Tungsten vacancies: calculated density of states near the Fermi level and defect formation energy

Calculations with PBE+D3(BJ) in GPAW 26.7.0 give the density of states near the Fermi level and defect formation energy listed below for 8 tungsten vacancies.

```
crystal	crystal structure	defect	DOS within 0.4 eV of the Fermi level (states/eV per atom)	defect formation energy (eV)
TaW3SeS7	P3m1	W vacancy (site 2 of 3), cell of 35 atoms	0.276	5.9
WMoTe4	P2_1/m	W vacancy, cell of 23 atoms	0.488	1.8
NbW3S8	Pmm2	W vacancy (site 1 of 3), cell of 23 atoms	0.552	6.4
TaW3Se8	Pmm2	W vacancy (site 3 of 3), cell of 23 atoms	0.278	3.6
VWS4	P-6m2	W vacancy, cell of 23 atoms	0.587	6.5
TaW2MoS8	P-6m2	W vacancy, cell of 35 atoms	0.380	6.5
NbW3Se4S4	P3m1	W vacancy (site 3 of 3), cell of 35 atoms	0.407	5.3
NbWTe2S2	P-6m2	W vacancy, cell of 23 atoms	0.585	2.2
```

Within this table, the density of states near the Fermi level and the defect formation energy appear to be unrelated. Of all crystals listed, the W vacancy in VWS4 has the highest density of states near the Fermi level (0.587 states/eV per atom), while the W vacancy in TaW3SeS7 has the lowest (0.276 states/eV per atom). Separating the 3 crystals that contain tantalum from the rest gives a mean density of states near the Fermi level of 0.311 states/eV per atom for the former and 0.524 states/eV per atom for the latter.

Each defect is taken to be neutral, and its energy is referred to the pure elements as the source and sink of atoms.